## Calculated Debye temperature and mean nearest-neighbour distance of crystals that contain cadmium

Calculations with LDA in GPAW gave the Debye temperature and mean nearest-neighbour distance shown here. The table contains 9 crystals that contain cadmium. The column with the mean atomic mass comes from the formula alone.

| crystal | structure | elastic Debye temperature (K) | mean nearest-neighbour distance (Å) | mean atomic mass (u) |
|---|---|---|---|---|
| YCdPb | half-Heusler | 116.1 | 2.9595 | 136.17 |
| ZnCdTe2 | P-4m2 | 196.7 | 2.6426 | 108.25 |
| CdZnS2 | P-4m2 | 284.0 | 2.3491 | 60.48 |
| CdS | wurtzite | 223.2 | 2.4879 | 72.23 |
| CdAu3 | Cu3Au type | 158.8 | 2.8946 | 175.83 |
| BeCd2Te2S | I-4m2 | 228.1 | 2.4741 | 86.85 |
| Cd3Ni | Cu3Au type | 244.9 | 2.8454 | 98.98 |
| CdTe | wurtzite | 167.9 | 2.7658 | 120.00 |
| CdPb2Se3 | P-3m1 | 199.6 | 2.9021 | 127.29 |

Crystals with a higher mean atomic mass mostly have a lower Debye temperature. This is a tendency, and exceptions occur. Cd3Ni and CdS go against this tendency. Cd3Ni has the higher mean atomic mass of the two (98.98 u against 72.23 u). Yet its Debye temperature is higher (244.9 K against 223.2 K). The 3 crystals that contain sulfur have a mean Debye temperature of 245.1 K. The other crystals have a mean of 180.7 K.